**Comparing surface energy and mean nearest-neighbour distance across films with (110) faces**

Here, 15 films with (110) faces are listed with their surface energy and mean nearest-neighbour distance. Each value was computed with MACE-MPA-0 in MACE.

| crystal | crystal structure | film | surface energy (J/m²) | mean nearest-neighbour distance (Å) |
|---|---|---|---|---|
| Cu2P2O7(110) | C2/m | 15.6 Å | 0.307 | 1.61 |
| FeCoNi2B2(110) | Fmm2 | 3.6 Å | 2.327 | 1.97 |
| TiTaC2(110) | P4/mmm | 4.4 Å | 2.152 | 2.08 |
| ZrCrN2(110) | P4/mmm | 4.4 Å | 1.100 | 2.08 |
| BeCo(110) | CsCl type | 11.0 Å | 2.702 | 2.23 |
| VCoSi(110) | half-Heusler | 7.7 Å | 2.058 | 2.29 |
| TiSnS4(110) | Imma | 5.1 Å | 0.291 | 2.35 |
| Ni2SiGe(110) | Pmm2 | 4.5 Å | 0.819 | 2.36 |
| NiCu2(110) | C2/m | 7.4 Å | 1.752 | 2.44 |
| LiCrRu2(110) | Heusler | 10.3 Å | 1.810 | 2.44 |
| Ga2NiPt(110) | P4/mmm | 4.2 Å | 0.697 | 2.54 |
| Al2Ru(110) | I4/mmm | 4.5 Å | 1.585 | 2.60 |
| CuPd(110) | CsCl type | 10.7 Å | 1.349 | 2.61 |
| FeRu2Sn(110) | Heusler | 6.5 Å | 1.645 | 2.65 |
| LaSb(110) | rock salt | 6.8 Å | 0.939 | 3.23 |

Of all crystals in the table, LaSb(110) has the largest mean nearest-neighbour distance, at 3.23 Å. Cu2P2O7(110) has the smallest mean nearest-neighbour distance, at 1.61 Å. In this table, the mean nearest-neighbour distance and the surface energy are not clearly related.